For 8 crystals of space group Fmm2 that contain molybdenum, the density and mean nearest-neighbour distance were calculated with PET-OMAD-S, using UPET 0.3.1, and the results are collected in the following table. The mean atomic mass follows from the formula and is therefore not a calculated result.

\begin{tabular}{lrrr}
\hline
crystal & density (g/cm³) & mean atomic mass (u) & mean nearest-neighbour distance (Å) \\
\hline
W4Mo3 & 15.61 & 146 & 2.7181 \\
TaWMo & 15.80 & 154 & 2.7176 \\
NbWMo & 12.80 & 124 & 2.7150 \\
TaW2Mo2 & 15.48 & 148 & 2.7125 \\
NbWMo5 & 11.46 & 108 & 2.7064 \\
NbWMoSi6 & 7.30 & 60 & 2.6115 \\
W2MoSi4Ge2 & 9.60 & 80 & 2.6011 \\
W2MoSi5Ge & 9.19 & 75 & 2.5933 \\
\hline
\end{tabular}

In general, a larger mean nearest-neighbour distance goes together with a higher density. Not every pair follows this pattern. For W4Mo3 the mean nearest-neighbour distance is 2.7181 Å and for TaWMo it is 2.7176 Å, so W4Mo3 has the larger mean nearest-neighbour distance, yet the density of W4Mo3, 15.61 g/cm³, is lower than the 15.80 g/cm³ of TaWMo.